## Substitution energy, distance to the site's neighbours and change in volume per atom in bismuth-doped crystals

Calculations with PET-OMAD-S, performed in UPET, provide the substitution energy, distance to the site's neighbours and change in volume per atom of 12 bismuth-doped crystals, which are shown in the table.

| crystal | crystal structure | defect | substitution energy (eV) | mean distance to neighbours (Å) | change in volume (%) |
|---|---|---|---|---|---|
| WSiC2 | P6_3mc | Bi-doped, cell of 32 atoms | 4.096 | 2.2426 | 4.101 |
| Rh3Sn2S2 | R-3m | Bi-doped, cell of 28 atoms | 1.688 | 2.6536 | 2.064 |
| Si7Ge | Pm | Bi-doped, cell of 32 atoms | 1.364 | 2.6384 | 2.031 |
| Si5Ge7 | C2 | Bi-doped, cell of 36 atoms | 1.198 | 2.6978 | 2.097 |
| SiGe2 | I-4m2 | Bi-doped, cell of 30 atoms | 1.171 | 2.7023 | 2.601 |
| Ga3AlAs4 | Amm2 | Bi-doped, cell of 32 atoms | 1.080 | 2.6470 | 2.019 |
| Hg2TeS | R3m | Bi-doped, cell of 28 atoms | 1.009 | 2.8574 | -1.235 |
| Mg2HgTe2Se | I-4m2 | Bi-doped, cell of 30 atoms | 0.827 | 3.0137 | 2.175 |
| Ti2Sn | P6_3/mmc | Bi-doped, cell of 36 atoms | 0.737 | 2.9338 | 0.518 |
| Al3In4Sb7 | Cm | Bi-doped, cell of 42 atoms | 0.327 | 2.8581 | 0.390 |
| Au5Sb | R32 | Bi-doped, cell of 24 atoms | 0.082 | 2.9988 | 0.843 |
| Ag3AuPb3Sb | Pmm2 | Bi-doped, cell of 32 atoms | -0.050 | 3.4688 | 0.257 |

In general, the substitution energy is lower where the distance to the site's neighbours is larger, with some exceptions. A case that does not fit is that of Bi-doped Si5Ge7 and Bi-doped Ga3AlAs4. The distance to the site's neighbours is 2.6978 Å for Bi-doped Si5Ge7 and 2.6470 Å for Bi-doped Ga3AlAs4, and the substitution energy is 1.198 eV and 1.080 eV, so the crystal with the larger distance to the site's neighbours here has the higher substitution energy. Among the crystals in the table, Bi-doped WSiC2 has the highest substitution energy, at 4.096 eV, and Bi-doped Ag3AuPb3Sb the lowest, at -0.050 eV.